Here we summarize MACE-MPA-0 calculations in MACE 0.3.16 of the lattice parameter a and elastic constant C12 for 10 crystals with the rock-salt structure.

```
crystal   a (Å)  C12 (GPa)
PrP      5.9472      24.49
RbF      5.7195      10.17
HfN      4.5336     172.24
ThC      5.3424      94.29
NbP      4.9535      19.58
GeO      4.7852     134.16
TaC      4.4698     204.44
ZnTe     5.7606      30.82
ThN      5.1862     109.09
GeSe     5.6621      13.81
```

As a rule, the elastic constant C12 is lower where the lattice parameter a is larger, with some exceptions. The trend does not hold for PrP and RbF. With 5.9472 Å against 5.7195 Å, PrP has the larger lattice parameter a, and still its elastic constant C12, at 24.49 GPa, is higher than that of RbF, at 10.17 GPa.

ThC and NbP also go against the tendency. The lattice parameter a of ThC is larger (5.3424 Å against 4.9535 Å), but its elastic constant C12 (94.29 GPa) is higher than that of NbP (19.58 GPa). The elastic constant C12 spans from 10.17 GPa for RbF to 204.44 GPa for TaC.